**Net spin moment per atom and work function of films that contain fluorine**

We have now calculated the net spin moment per atom and work function for 13 films that contain fluorine, using PBEsol in the unnamed plane-wave code, and the results are collected in the table.

| crystal | crystal structure | film | net moment per atom (μB) | work function (eV) |
|---|---|---|---|---|
| Ba3Ni3Br4F14(11-20) | – | 11 Å, Br at the surface | 0.217 | 4.80 |
| BaCuF4(010) | Cmc2_1 | 14.3 Å | 0.167 | 5.86 |
| Li4VNiO4F2(100) | – | 9 Å, Ni at the surface | 0.165 | 3.78 |
| MnCoF4(100) | Cmmm | 10.1 Å | 1.298 | 5.24 |
| Mn3Co3H2F10(100) | – | 10 Å, H at the surface | 1.262 | 4.37 |
| Li4VMnO4F2(100) | – | 9 Å, Mn at the surface | 0.353 | 4.11 |
| RbKRhF6(10-10) | – | 10 Å, Rb at the surface | 0.111 | 4.86 |
| CsKRhF6(10-10) | – | 10 Å, Cs at the surface | 0.111 | 4.41 |
| Ba3Ni3Cl4F14(11-20) | – | 11 Å, Cl at the surface | 0.117 | 5.91 |
| MnNiF6(11-20) | R-3 | 7.4 Å | 0.651 | 7.99 |
| LiCu2F5(001) | Cmcm | 9.7 Å | 0.250 | 7.39 |
| K2RhF6(10-10) | P-3m1 | 9.9 Å | 0.111 | 5.27 |
| Mg3Fe3H2F10(100) | – | 10 Å, H at the surface | 0.667 | 4.84 |

The net spin moment per atom and the work function don't seem to be connected in any clear way here. Compare BaCuF4(010) and Li4VNiO4F2(100). Their net spin moment per atom values, 0.167 μB and 0.165 μB, are nearly equal, whereas their work function values, 5.86 eV and 3.78 eV, are clearly apart.